**Results for films that contain germanium: work function and mean nearest-neighbour distance**

Below are 14 films that contain germanium. For each, the work function and mean nearest-neighbour distance were calculated with PBEsol, using VASP.

```json
[
  {"crystal": "Si4GeC(010)", "crystal structure": "Imm2", "film": "5.5 Å", "work function (eV)": 4.84, "mean nearest-neighbour distance (Å)": 2.113},
  {"crystal": "GeC(001)", "crystal structure": "rock salt", "film": "10.9 Å", "work function (eV)": 4.59, "mean nearest-neighbour distance (Å)": 2.136},
  {"crystal": "CoNiSiGe(010)", "crystal structure": "P2_1/m", "film": "4.9 Å", "work function (eV)": 4.75, "mean nearest-neighbour distance (Å)": 2.249},
  {"crystal": "Ni3SiGe2(001)", "crystal structure": "–", "film": "9 Å, Si at the surface", "work function (eV)": 4.45, "mean nearest-neighbour distance (Å)": 2.289},
  {"crystal": "NiGe(010)", "crystal structure": "Pnma", "film": "5.2 Å", "work function (eV)": 4.58, "mean nearest-neighbour distance (Å)": 2.311},
  {"crystal": "CoPtSiGe(110)", "crystal structure": "P4mm", "film": "4.6 Å", "work function (eV)": 5.05, "mean nearest-neighbour distance (Å)": 2.324},
  {"crystal": "CoRuSiGe(100)", "crystal structure": "P2_1", "film": "4.6 Å", "work function (eV)": 4.59, "mean nearest-neighbour distance (Å)": 2.348},
  {"crystal": "Ta2Pt6Si3Ge(100)", "crystal structure": "–", "film": "7 Å, Ta at the surface", "work function (eV)": 4.69, "mean nearest-neighbour distance (Å)": 2.478},
  {"crystal": "TiPtGe2(010)", "crystal structure": "Pmc2_1", "film": "12.9 Å", "work function (eV)": 4.88, "mean nearest-neighbour distance (Å)": 2.523},
  {"crystal": "Ta2Si3Ge(010)", "crystal structure": "Amm2", "film": "4.6 Å", "work function (eV)": 4.44, "mean nearest-neighbour distance (Å)": 2.557},
  {"crystal": "CaPd2GeAs(100)", "crystal structure": "–", "film": "9 Å, Ge at the surface", "work function (eV)": 4.15, "mean nearest-neighbour distance (Å)": 2.586},
  {"crystal": "YTiGe(100)", "crystal structure": "P4/nmm", "film": "8.0 Å", "work function (eV)": 3.53, "mean nearest-neighbour distance (Å)": 2.726},
  {"crystal": "ZrGeTe(100)", "crystal structure": "P4/nmm", "film": "11.6 Å", "work function (eV)": 4.20, "mean nearest-neighbour distance (Å)": 2.801},
  {"crystal": "LaScGe(100)", "crystal structure": "I4/mmm", "film": "8.6 Å", "work function (eV)": 3.00, "mean nearest-neighbour distance (Å)": 2.895}
]
```

The mean nearest-neighbour distance and the work function tend to move in opposite directions. Where the mean nearest-neighbour distance is larger, the work function is mostly smaller. Compare TiPtGe2(010) and Ni3SiGe2(001). The mean nearest-neighbour distance of TiPtGe2(010) is larger, at 2.523 Å against 2.289 Å. Yet its work function is larger: 4.88 eV against 4.45 eV. CoPtSiGe(110) is a further exception. Its mean nearest-neighbour distance is larger than that of GeC(001), 2.324 Å against 2.136 Å. Yet its work function is larger, 5.05 eV against 4.59 eV. Among these crystals, the mean nearest-neighbour distance of LaScGe(100) is largest, namely 2.895 Å. That of Si4GeC(010) is smallest, namely 2.113 Å.